## Results for crystals of space group Amm2, band gaps

Below are 9 crystals of space group Amm2 with their band gaps. The values were calculated with LDA, using ABINIT. Before these calculations, the structures were relaxed with r2SCAN, a different method. Unlike the other columns, the mean atomic mass follows directly from the formula.

```
crystal    band gap (eV)  mean atomic mass (u)
Si22SnC              0.3                    31
Ta2NbCN2             0.0                    82
NbV2CN2              0.0                    39
K2TaNbO6             1.8                    45
Al4P3N               0.0                    27
Ba2TiSnO6            2.0                    54
TaNbVCN2             0.0                    61
Al4AsP3              1.2                    34
BaHf2PbO6            3.6                    80
```

Across these crystals, the band gap says little about the mean atomic mass.

Some of these crystals exist only on paper, and calculations like these do not tell whether all of them can be made.